For 16 crystals of space group Pnma I calculated mean nearest-neighbour distance, density, formation energy and band gap with rev-vdW-DF2. The runs were done in VASP 6.6.1, and the results are in the table.

| crystal | mean nearest-neighbour distance (Å) | density (g/cm³) | formation energy (eV/atom) | band gap (eV) |
|---|---|---|---|---|
| GePbO2 | 2.002 | 7.55 | -1.30 | 1.764 |
| FeAs | 2.324 | 8.15 | -0.25 | 0.000 |
| PbF2 | 2.465 | 8.47 | -2.47 | 4.282 |
| SnICl | 2.831 | 5.00 | -1.02 | 2.317 |
| FeP | 2.221 | 6.40 | -0.67 | 0.000 |
| MgGeO3 | 1.935 | 5.14 | -2.26 | 2.951 |
| Sb2Se3 | 2.702 | 5.83 | -0.27 | 0.782 |
| LiCoPO4 | 1.680 | 3.87 | -1.98 | 0.288 |
| MnOF | 1.900 | 4.38 | -2.05 | 0.000 |
| SnTe | 2.977 | 6.37 | -0.28 | 0.000 |
| CdGeO2 | 1.960 | 5.95 | -1.13 | 1.668 |
| Sb2S3 | 2.554 | 4.66 | -0.39 | 1.212 |
| LaScO3 | 2.159 | 5.78 | -3.79 | 3.917 |
| WTeSe | 2.608 | 9.24 | -0.28 | 0.917 |
| GeF2 | 1.904 | 3.84 | -2.17 | 4.138 |
| GeICl | 2.549 | 4.34 | -0.78 | 2.431 |

As band gap goes up, formation energy mostly goes down: entries with a larger band gap usually show a lower formation energy. Compare Sb2S3 with MnOF: band gap 1.212 eV against 0.000 eV, so Sb2S3 has the larger band gap. Its formation energy, -0.39 eV/atom, is still higher than the -2.05 eV/atom of MnOF.

Another case of this kind concerns GeICl and LiCoPO4. Of the two, GeICl has the larger band gap, 2.431 eV as opposed to 0.288 eV, whereas its formation energy is higher: -0.78 eV/atom against -1.98 eV/atom for LiCoPO4. Mean formation energy: -2.08 eV/atom for the 6 crystals that contain oxygen, -0.86 eV/atom for the remaining ones.